The following table collects mean nearest-neighbour distance, formation energy and density for 6 crystals that contain sulfur. These are calculated values, obtained with r2SCAN+rVV10 using the unnamed code.

| crystal | mean nearest-neighbour distance (Å) | formation energy (eV/atom) | density (g/cm³) |
|---|---|---|---|
| MgMnS2 (P-4m2) | 2.4104 | −1.437 | 2.73 |
| Ga2CuS4 (P-3m1) | 2.2729 | −0.681 | 4.02 |
| In4Se3S (Pm-3m) | 2.8917 | −0.559 | 6.25 |
| Sb4TeSO4 (Cmmm) | 2.4412 | −0.874 | 6.85 |
| HgSnPb4S6 (P-3m1) | 2.8978 | −0.590 | 7.46 |
| Bi4TeSO4 (Cmmm) | 2.5164 | −1.053 | 9.33 |

Crystals with a higher density tend to have a larger mean nearest-neighbour distance as well. An exception is Ga2CuS4. Its density (4.02 g/cm³) is higher than that of MgMnS2 (2.73 g/cm³), while its mean nearest-neighbour distance (2.2729 Å) is smaller than that of MgMnS2 (2.4104 Å).

Not every crystal in this list has necessarily been made, and calculations like these cannot show whether it can be. Some exist only on paper.